**Table of computed maximum zone-centre phonon frequency without LO shift and Poisson's ratio for crystals that contain carbon**

The following table presents the maximum zone-centre phonon frequency without LO shift and Poisson's ratio of 15 crystals that contain carbon, as calculated with MACE-MPA-0 using MACE.

| crystal | structure | max. phonon at Γ, no LO shift (cm⁻¹) | Poisson's ratio |
|---|---|---|---|
| TiNbAsC | P4/mmm | 358.92 | 0.2944 |
| CaNi3C | Pm-3m | 410.14 | 0.3740 |
| Ti3AuC | Pm-3m | 459.74 | 0.3178 |
| Si4Ge4PbC | Imm2 | 489.37 | 0.3279 |
| Fe3C2 | Pnma | 489.89 | 0.2283 |
| Nb3CN2 | P-6m2 | 512.31 | 0.3396 |
| ZrNbC2 | P-3m1 | 536.45 | 0.3143 |
| TaCrAlC | P6_3mc | 550.77 | 0.2500 |
| TiTa2SiC2 | P-3m1 | 579.20 | 0.3498 |
| TaNb3SiC3 | P3m1 | 604.80 | 0.2920 |
| TaW2Mo3C6 | P3m1 | 618.35 | 0.3195 |
| ZrNbC2 | Pmmn | 638.90 | 0.2491 |
| HfW2Mo3C6 | P3m1 | 650.38 | 0.3229 |
| ZnSe3C | R-3c | 656.35 | 0.3691 |
| Ti2TaNbC4 | P4/mmm | 666.51 | 0.2218 |

The Poisson's ratio ranges from 0.2218 for Ti2TaNbC4 to 0.3740 for CaNi3C. The values given here reveal no systematic dependence of the maximum zone-centre phonon frequency without LO shift on the Poisson's ratio. The crystals TiNbAsC and TaNb3SiC3 are almost equal in Poisson's ratio (0.2944 and 0.2920) but distinctly different in maximum zone-centre phonon frequency without LO shift (358.92 cm⁻¹ and 604.80 cm⁻¹).